## Crystals of four elements with their computed volume per atom, density and formation energy

Here you will find 12 crystals of four elements with their volume per atom, density and formation energy, each value calculated using r2SCAN as implemented in the unnamed code.

| crystal | structure | volume per atom (Å³) | density (g/cm³) | formation energy (eV/atom) |
|---|---|---|---|---|
| Zr2Si4Ge5C | P3m1 | 19.24 | 4.82 | 0.313 |
| CuAgIrRu | P3m1 | 14.23 | 13.56 | 0.188 |
| AlIn2BP4 | Cm | 20.48 | 3.97 | −0.222 |
| ZnHgPbTe3 | Imm2 | 36.60 | 6.47 | −0.295 |
| Ga6As3P2N | P31m | 19.64 | 5.07 | −0.395 |
| HfTiNi2Sn2 | Pmn2_1 | 17.96 | 8.96 | −0.627 |
| Nb2VCN2 | P-6m2 | 10.33 | 7.42 | −0.922 |
| Sc2GeTe2S2 | Imm2 | 25.18 | 4.54 | −1.171 |
| Hf6TaC4N3 | R3m | 11.97 | 13.30 | −1.359 |
| Zr2Nb2CN3 | P4mm | 11.57 | 7.58 | −1.416 |
| ZrHf2TiN4 | P4mm | 11.29 | 10.15 | −1.889 |
| Ba2ZrPbO6 | Fm-3m | 15.26 | 7.28 | −2.766 |

Crystals with a higher density tend to have a smaller volume per atom, though the trend has exceptions. The trend does not hold for CuAgIrRu compared with Nb2VCN2. Although CuAgIrRu has the higher density, 13.56 g/cm³ against 7.42 g/cm³, its volume per atom of 14.23 Å³ is larger than the 10.33 Å³ of Nb2VCN2. The mean atomic mass of CuAgIrRu is 116.18 u, that of Nb2VCN2 only 46.13 u. This is why CuAgIrRu ends up denser although it has the larger volume per atom, since density is mass per atom over volume per atom. The 5 crystals that contain nitrogen have a mean volume per atom of 12.96 Å³. The others average 21.28 Å³. The largest volume per atom in the table belongs to ZnHgPbTe3, at 36.60 Å³. At the other end, Nb2VCN2 has the smallest volume per atom, at 10.33 Å³.